Computed formation energies of selected crystals of space group Pmn2_1 that contain arsenic

This table reports calculated formation energies for 11 crystals of space group Pmn2_1 that contain arsenic. The calculations used PBE in GPAW 26.7.0. Mean atomic masses were determined from the formulas and are not computed results.

| crystal | mean atomic mass (u) | formation energy (eV/atom) |
|---|---|---|
| In2AsN | 79.64 | 0.10 |
| CuAgAs2Te2 | 96.08 | −0.02 |
| In2SbAs | 106.58 | −0.18 |
| AlInSbAs | 84.62 | −0.24 |
| In2AsP | 83.88 | −0.25 |
| RuSbAs | 99.25 | −0.28 |
| AlCuPtAs | 90.13 | −0.32 |
| GaNi2As | 65.51 | −0.34 |
| AlInAsP | 61.92 | −0.39 |
| AlNi2As | 54.82 | −0.41 |
| TiAlPdAs | 64.05 | −0.52 |

Among the entries, the highest formation energy belongs to In2AsN, at 0.10 eV/atom, and the lowest to TiAlPdAs, at −0.52 eV/atom. For the majority of entries, a higher mean atomic mass is accompanied by a higher formation energy. Comparing RuSbAs with In2AsN gives a counterexample. The mean atomic mass of RuSbAs (99.25 u) exceeds that of In2AsN (79.64 u), while the formation energy of RuSbAs (−0.28 eV/atom) is lower than that of In2AsN (0.10 eV/atom). For the 5 crystals that contain aluminium, the formation energy averages −0.38 eV/atom. The other crystals average −0.16 eV/atom.